## Calculated mean nearest-neighbour distance, density and band gap of crystals that contain gallium

Listed: 7 crystals that contain gallium, with their mean nearest-neighbour distance, density and band gap from revPBE+D3(BJ) calculations in CP2K.

| crystal | structure | mean nearest-neighbour distance (Å) | density (g/cm³) | band gap (eV) |
|---|---|---|---|---|
| GaIn3As4 | P-43m | 2.54 | 5.53 | 0.00 |
| Ga4Sb3P | P-43m | 2.49 | 5.37 | 0.00 |
| Ga2AsP | P-4m2 | 2.38 | 4.81 | 1.16 |
| AlGa3As2N2 | Fmm2 | 2.10 | 5.29 | 0.00 |
| AlGaAsN | Pmm2 | 2.09 | 4.85 | 0.00 |
| Al3GaAs2N2 | Fmm2 | 2.07 | 4.39 | 0.00 |
| GaF3 | R-3c | 1.93 | 4.35 | 4.77 |

Range of the density: from 4.35 g/cm³ for GaF3 to 5.53 g/cm³ for GaIn3As4. In most cases, the crystal with the larger mean nearest-neighbour distance also has the higher density. Ga2AsP and AlGa3As2N2 go against this. Ga2AsP has the larger mean nearest-neighbour distance (2.38 Å against 2.10 Å), yet its density is lower: 4.81 g/cm³ against 5.29 g/cm³. Band gaps calculated with revPBE+D3(BJ) are usually smaller than measured ones.